We ran SevenNet-l3i5+D3(BJ) calculations in SevenNet for 14 crystals of four elements, and the table shows the resulting volume per atom, bulk modulus and Young's modulus. The mean atomic mass is not a calculated result. It follows directly from the formula.

```
crystal      structure  volume per atom (Å³)  mean atomic mass (u)  bulk modulus (GPa)  Young's modulus (GPa)
ZrSi4GeN8           P1                10.738                    28               185.0                  212.1
Hf2SiSnO8          P-1                11.217                    53               212.6                  270.3
HfSiSn2O8         Cmm2                11.232                    48               216.2                  274.4
LaScTa2O8           P2                12.868                    56               134.7                  136.0
CeCuSiH          P-3m1                14.879                    58               110.4                  118.1
Ba2SnPbF8         P4mm                17.813                    63                24.9                   33.1
AlGa4As4P           Cm                22.260                    64                69.2                   79.8
Zn4Cd3Se3S4        R3m                23.228                    69                62.3                   43.5
Al4SbAs2P         Amm2                23.689                    51                64.3                   72.8
LaBiTe2O        P4/nmm                28.256                   124                52.4                   47.8
In6Te4SeS           Cm                29.121                   109                24.9                   29.1
In4SbAs2P         Amm2                29.335                    95                49.5                   51.2
YTaIBr7             P1                33.400                    96                11.8                   14.1
Cs2HfI3Cl3         R3m                38.857                   103                11.4                   12.3
```

If you sort by bulk modulus, HfSiSn2O8 comes out on top with 216.2 GPa, while Cs2HfI3Cl3 sits at the bottom with 11.4 GPa. Looking at Young's modulus and bulk modulus side by side, most crystals with a higher Young's modulus also show a higher bulk modulus. One exception is In4SbAs2P. Its Young's modulus is higher than that of Zn4Cd3Se3S4 (51.2 GPa against 43.5 GPa), yet its bulk modulus is lower (49.5 GPa against 62.3 GPa). Grouping the rows helps here: the crystals that contain silicon, 4 in all, have a mean bulk modulus of 181.1 GPa, and the others have a mean of 50.5 GPa.